Listed below are the density, estimated Vickers hardness and transverse speed of sound of 9 crystals that contain tin, as calculated using PET-MAD-S 1.6 and the UPET code.

```
crystal           density (g/cm³)  estimated Vickers hardness (GPa)  transverse speed of sound (km/s)
SiSn5 (P-3m1)               5.256                               3.3                              2.04
Si2Ge2SnC (Imm2)            4.816                               9.2                              3.55
Si4Ge5Sn2C (Cm)             4.699                               6.6                              3.05
SiGe8Sn (Cm)                5.091                               5.5                              2.68
GeSn4C3 (P-43m)             6.434                               7.8                              2.84
Si2SnN4 (Pm)                4.536                              12.1                              4.20
Si7Sn (I-42m)               3.010                               7.3                              4.00
Si4GeSn (P3m1)              3.681                               6.3                              3.38
Si3Sn (C2/m)                3.609                               6.5                              3.45
```

Of all entries, GeSn4C3 shows the highest density, 6.434 g/cm³, and Si7Sn the lowest, 3.010 g/cm³. In general, a higher density is accompanied by a lower transverse speed of sound.

Not all crystals follow this pattern. The density is higher for Si2Ge2SnC (4.816 g/cm³) than for Si4GeSn (3.681 g/cm³), whereas the transverse speed of sound of Si2Ge2SnC (3.55 km/s) is higher than that of Si4GeSn (3.38 km/s). Averaged over the 3 crystals that contain carbon, the density is 5.316 g/cm³, and over the others 4.197 g/cm³.